All values in the table below are results of calculations with PW91 in SIESTA. They give the density, maximum zone-centre phonon frequency without LO shift and mean nearest-neighbour distance of 10 crystals of space group P6_3/mmc.

```
crystal  density (g/cm³)  max. phonon at Γ, no LO shift (cm⁻¹)  mean nearest-neighbour distance (Å)
Na3Bi                3.6                                181.77                               3.2053
KLiTe2               3.5                                184.95                               3.0860
AlInO3               5.5                                747.75                               1.9644
ScN                  3.6                                502.11                               2.1513
ScInO3               5.2                                627.44                               2.1048
Li2MgSb              2.9                                379.93                               2.7989
Na3P                 1.7                                214.12                               2.9008
GaInO3               6.3                                633.39                               2.0253
Na3As                2.3                                204.26                               2.9714
InAu2               14.4                                148.98                               2.8291
```

A larger mean nearest-neighbour distance goes, as a rule, with a lower maximum zone-centre phonon frequency without LO shift. Of KLiTe2 and InAu2, it is KLiTe2 that has the larger mean nearest-neighbour distance (3.0860 Å, against 2.8291 Å for InAu2). Its maximum zone-centre phonon frequency without LO shift, however, is higher: 184.95 cm⁻¹ against 148.98 cm⁻¹. Of all crystals listed, AlInO3 has the highest maximum zone-centre phonon frequency without LO shift (747.75 cm⁻¹) and InAu2 the lowest (148.98 cm⁻¹). The mean maximum zone-centre phonon frequency without LO shift is 669.53 cm⁻¹ over the 3 crystals that contain oxygen and 259.45 cm⁻¹ over the remaining ones.